## Product of resistivity and mean free path, elastic constant C12, Drude plasma energy and minimum optical phonon frequency across crystals of space group I4/mmm that contain nitrogen

For 11 crystals of space group I4/mmm that contain nitrogen, product of resistivity and mean free path, elastic constant C12, Drude plasma energy and minimum optical phonon frequency were calculated with PBEsol in VASP and are tabulated below.

```
crystal	resistivity × mean free path (×10⁻¹⁶ Ω m²)	C12 (GPa)	Drude plasma energy (eV)	min. optical phonon at Γ (cm⁻¹)
TiNb2N3	5.2	296.83	9.0	124.8
Nb3CN2	5.5	297.75	8.7	126.3
HfNb2N3	6.4	303.57	8.4	110.0
Zr3CN2	10.2	187.90	6.5	176.4
Ti2NbCN2	8.3	230.23	6.5	208.5
Ti2MoCN2	7.4	267.10	6.4	162.9
Zr2VN3	8.1	201.62	6.0	153.7
Ti2VCN2	8.4	228.36	5.7	227.2
Hf3C2N	13.3	163.00	5.7	137.2
Zr3C2N	13.9	153.39	5.3	185.4
Ti3C2N	11.5	165.62	5.2	257.5
```

Crystals with a higher elastic constant C12 mostly have a smaller product of resistivity and mean free path. HfNb2N3 and TiNb2N3 run against this trend. The elastic constant C12 of HfNb2N3 is higher (303.57 GPa against 296.83 GPa), but its product of resistivity and mean free path is larger (6.4 ×10⁻¹⁶ Ω m² against 5.2 ×10⁻¹⁶ Ω m²). The elastic constant C12 ranges from 153.39 GPa for Zr3C2N to 303.57 GPa for HfNb2N3. Down the group, the elastic constant C12 shows no steady trend: Ti3C2N 165.62 GPa, Zr3C2N 153.39 GPa, Hf3C2N 163.00 GPa. Some of these crystals exist only on paper, and calculations of this kind do not show whether all can be made.